# Results for crystals that contain copper: elastic constant C11 and bulk modulus

Below are 18 crystals that contain copper with their elastic constant C11 and bulk modulus, each calculated with LDA using VASP.

\begin{tabular}{lrr}
\hline
crystal & C11 (GPa) & bulk modulus (GPa) \\
\hline
AlCuIr2 (P4/mmm) & 458.2 & 272.5 \\
AlCuRh2 (P4/mmm) & 392.2 & 234.3 \\
CuPd (CsCl type) & 231.4 & 204.7 \\
Al2CuIr (Heusler) & 215.2 & 195.5 \\
ScAlCu2O4 (P-3m1) & 246.8 & 173.5 \\
AlCu3 (Fm-3m) & 167.6 & 164.2 \\
AlCuRh (half-Heusler) & 174.1 & 163.3 \\
CuScO2 (R-3m) & 231.7 & 161.6 \\
ScInCu2O4 (P-3m1) & 210.2 & 154.2 \\
ZnCu (CsCl type) & 159.2 & 151.9 \\
HfInCu2 (Heusler) & 196.2 & 151.0 \\
TiInCu2 (Heusler) & 180.9 & 149.5 \\
InCuO2 (P6\_3/mmc) & 191.3 & 146.9 \\
TiAlCu (half-Heusler) & 210.7 & 126.7 \\
LaCuO2 (R-3m) & 176.7 & 119.3 \\
Be2CuAs2 (P-3m1) & 151.2 & 101.9 \\
Cu5AgCl6 (P3m1) & 74.3 & 67.2 \\
CuI (zinc blende) & 70.5 & 56.3 \\
\hline
\end{tabular}

In this table, AlCuIr2 has the highest bulk modulus, at 272.5 GPa, and CuI the lowest, at 56.3 GPa. There is a tendency for the elastic constant C11 and the bulk modulus to rise together, so a higher elastic constant C11 usually comes with a higher bulk modulus. Compare TiAlCu and AlCu3. The elastic constant C11 is higher for TiAlCu (210.7 GPa against 167.6 GPa), but the bulk modulus of TiAlCu is lower (126.7 GPa against 164.2 GPa), contrary to the trend. Averaged over the 7 crystals that contain aluminium, the bulk modulus is 190.0 GPa. For the rest of the table it is 133.1 GPa.